**Density and mean nearest-neighbour distance across crystals that contain boron, calculated values**

The density and mean nearest-neighbour distance of 15 crystals that contain boron are tabulated below. I obtained them from calculations with PBEsol, carried out in SIESTA 5.4.2. The column with the mean atomic mass comes from the formula alone.

```
crystal    structure  density (g/cm³)  mean atomic mass (u)  mean nearest-neighbour distance (Å)
WB2           P6/mmm           13.052                  68.5                                1.967
TaB2        P6_3/mmc           11.627                  67.5                                1.957
La4B2N2O3         Cm            6.893                  59.4                                1.942
CuBSe2         I-42d            5.704                  58.1                                2.163
LaCo2B2       I4/mmm            7.194                  55.7                                2.191
VGe2B           P3m1            5.747                  51.8                                2.224
Ni2BC           Amm2            7.353                  35.1                                1.813
Cr2AlB2         Cmmm            5.458                  30.5                                2.015
ScBP2           Amm2            3.142                  29.4                                2.053
Ga2B3P3N2         Cm            3.981                  29.3                                1.789
VB2         P6_3/mmc            4.848                  24.2                                1.879
B3AsN2         I-4m2            4.579                  22.6                                1.703
YB5C            P4mm            3.841                  22.1                                1.764
AlBPN         Pmc2_1            2.957                  20.7                                1.782
AlBN2             Cm            3.146                  16.5                                1.595
```

VGe2B has the largest mean nearest-neighbour distance in the table, at 2.224 Å, and AlBN2 the smallest mean nearest-neighbour distance, at 1.595 Å. Sorting the table by mean nearest-neighbour distance puts most crystals in a similar order by mean atomic mass, so a larger mean nearest-neighbour distance usually means a higher mean atomic mass. I find that VGe2B and WB2 break the tendency. VGe2B has the larger mean nearest-neighbour distance (2.224 Å to 1.967 Å), while its mean atomic mass, 51.8 u, is lower than that of WB2, 68.5 u.